Log entry: defect formation energy, maximum shift of a host atom and density of states near the Fermi level of nitrogen vacancies in crystals that contain nitrogen

The table below lists defect formation energy, maximum shift of a host atom and density of states near the Fermi level for 8 nitrogen vacancies in crystals that contain nitrogen, all calculated with PBEsol in the unnamed code.

| crystal | crystal structure | defect | defect formation energy (eV) | max. shift of a host atom (Å) | DOS within 0.4 eV of the Fermi level (states/eV per atom) |
|---|---|---|---|---|---|
| RuWN | P4/nmm | N vacancy, cell of 23 atoms | 0.667 | 0.09 | 0.68 |
| Nb4CN2 | I-4m2 | N vacancy (site 1 of 2), cell of 34 atoms | 2.442 | 0.04 | 0.47 |
| VWN2 | Imm2 | N vacancy, cell of 31 atoms | 2.465 | 0.04 | 0.44 |
| ZrTi4N5 | I4/m | N vacancy (next to 5 Ti and 1 Zr), cell of 29 atoms | 2.932 | 0.11 | 0.43 |
| Ti5Ge3N | P6_3/mcm | N vacancy, cell of 35 atoms | 2.943 | 0.09 | 0.62 |
| Ti4C3N | R-3m | N vacancy, cell of 31 atoms | 2.998 | 0.06 | 0.23 |
| TiMoN2 | C2/m | N vacancy (next to 2 Mo and 4 Ti), cell of 31 atoms | 3.358 | 0.07 | 0.41 |
| Ta5NbN6 | Pm | N vacancy (site 1 of 6), cell of 23 atoms | 3.527 | 0.09 | 0.23 |

The defect formation energy runs from 0.667 eV for the N vacancy in RuWN up to 3.527 eV for the N vacancy in Ta5NbN6. There is a general tendency for a higher defect formation energy to come with a lower density of states near the Fermi level. Compare the N vacancy in Ti5Ge3N with the N vacancy in VWN2: defect formation energy is 2.943 eV and 2.465 eV, density of states near the Fermi level is 0.62 states/eV per atom and 0.44 states/eV per atom. So the N vacancy in Ti5Ge3N has the higher defect formation energy but the higher density of states near the Fermi level. For the N vacancy in Ti5Ge3N and the N vacancy in Ti4C3N the defect formation energy is close, 2.943 eV against 2.998 eV. The density of states near the Fermi level is not: 0.62 states/eV per atom against 0.23 states/eV per atom. If we group the 4 crystals that contain titanium on their own, their defect formation energy averages 3.058 eV. The others average 2.275 eV.

All defects here are neutral. Their energies refer to atoms exchanged with the pure elements.